For 11 crystals of four elements, the volume per atom, band gap and effective hole mass were calculated with rVV10 in the unnamed plane-wave code, and the results are collected below. The mean atomic mass in the table is not a result of the calculations but follows directly from the formula.

\begin{tabular}{lrrrrr}
\hline
crystal & structure & volume per atom (Å³) & mean atomic mass (u) & band gap (eV) & hole mass (mₑ) \\
\hline
BiSbTeSe2 & R3m & 31.0 & 123 & 0.302 & 0.2 \\
ScGe2SbTe5 & P3m1 & 30.5 & 106 & 0.423 & 0.2 \\
InBiTeS2 & Pm & 28.2 & 103 & 0.465 & 0.4 \\
ScPbPI2 & P-6m2 & 39.0 & 107 & 0.589 & 0.7 \\
H15C14SO & P-1 & 9.2 & 7 & 0.613 & 2.2 \\
Ge4SnTe4S & R3m & 28.8 & 95 & 0.631 & 0.3 \\
Zr2Hf3SeS9 & Cm & 23.2 & 72 & 0.719 & 0.7 \\
ScPbPCl2 & P-6m2 & 34.2 & 71 & 0.749 & 1.3 \\
Al4Si4Te3S & Pm & 26.5 & 53 & 0.909 & 0.4 \\
Pb4NClF4 & Cm & 22.3 & 95 & 1.817 & 3.3 \\
H2C4SN & P2\_1/c & 11.5 & 12 & 2.760 & 2.5 \\
\hline
\end{tabular}

If we separate the 5 crystals that contain tellurium from the rest, their mean effective hole mass is 0.3 mₑ, compared with 1.8 mₑ for the rest. Crystals with a larger band gap tend to have a larger effective hole mass as well.

Al4Si4Te3S and H15C14SO provide a counterexample. The band gap of Al4Si4Te3S is larger (0.909 eV against 0.613 eV), but the effective hole mass of Al4Si4Te3S is smaller (0.4 mₑ against 2.2 mₑ). The same departure appears when Ge4SnTe4S is set against ScPbPI2, since Ge4SnTe4S has the larger band gap of the two (0.631 eV versus 0.589 eV) while its effective hole mass is smaller, at 0.3 mₑ as opposed to 0.7 mₑ.